**Sheets that contain sulfur: density of states near the Fermi level and mean nearest-neighbour distance**

For 10 sheets that contain sulfur, the table lists density of states near the Fermi level and mean nearest-neighbour distance as calculated at the LDA level in GPAW 26.7.0.

| crystal | form | DOS within 0.2 eV of the Fermi level (states/eV per atom) | mean nearest-neighbour distance (Å) |
|---|---|---|---|
| TaSeS | single layer | 0.812 | 2.48 |
| Nb2SeS3 | single layer | 0.801 | 2.46 |
| TaTeS | 2 layers | 0.747 | 2.55 |
| GaAuSeS | single layer | 0.566 | 2.41 |
| MoS2 | single layer | 0.427 | 2.38 |
| WS2 | single layer | 0.424 | 2.38 |
| MoSnS4 | single layer | 0.414 | 2.41 |
| Re3WSe4S4 | single layer | 0.336 | 2.41 |
| Ti3Se5S | single layer | 0.292 | 2.46 |
| In2GeTe3S | single layer | 0.287 | 2.76 |

The density of states near the Fermi level is highest for TaSeS and lowest for In2GeTe3S. The density of states near the Fermi level and the mean nearest-neighbour distance do not follow each other in any clear way here.